The values in this table were calculated, not taken from elsewhere: surface energy and mean nearest-neighbour distance for 9 films with (11-20) faces, from PET-OMAD-S runs in UPET 0.3.1.

| crystal | crystal structure | film | surface energy (J/m²) | mean nearest-neighbour distance (Å) |
|---|---|---|---|---|
| AlGaAsN(11-20) | R3m | 5.4 Å | 0.56 | 2.01 |
| Hg2AsI(11-20) | R3m | 8.9 Å | 0.08 | 2.59 |
| AlGa2InAs4(11-20) | R3m | 6.2 Å | 0.63 | 2.47 |
| TiBeB(11-20) | P-6m2 | 6.6 Å | 3.41 | 1.99 |
| Ti2PN(11-20) | R-3m | 6.4 Å | 1.87 | 2.14 |
| AlInP2(11-20) | R3m | 8.1 Å | 0.80 | 2.39 |
| Cd2SeS(11-20) | R-3m | 4.0 Å | 0.44 | 2.51 |
| Al5SbAs4(11-20) | R3m | 6.1 Å | 0.74 | 2.47 |
| HfB2(11-20) | P6/mmm | 7.8 Å | 3.43 | 2.00 |

There was a general tendency for a larger mean nearest-neighbour distance to go with a lower surface energy. One exception was AlInP2(11-20): its mean nearest-neighbour distance was larger than that of AlGaAsN(11-20) (2.39 Å against 2.01 Å), yet its surface energy was higher (0.80 J/m² against 0.56 J/m²). Hg2AsI(11-20) had the largest mean nearest-neighbour distance in the table (2.59 Å), and TiBeB(11-20) had the smallest mean nearest-neighbour distance (1.99 Å). A close pair in mean nearest-neighbour distance was AlGaAsN(11-20) and HfB2(11-20), at 2.01 Å and 2.00 Å. Their surface energy was not close at all: 0.56 J/m² and 3.43 J/m².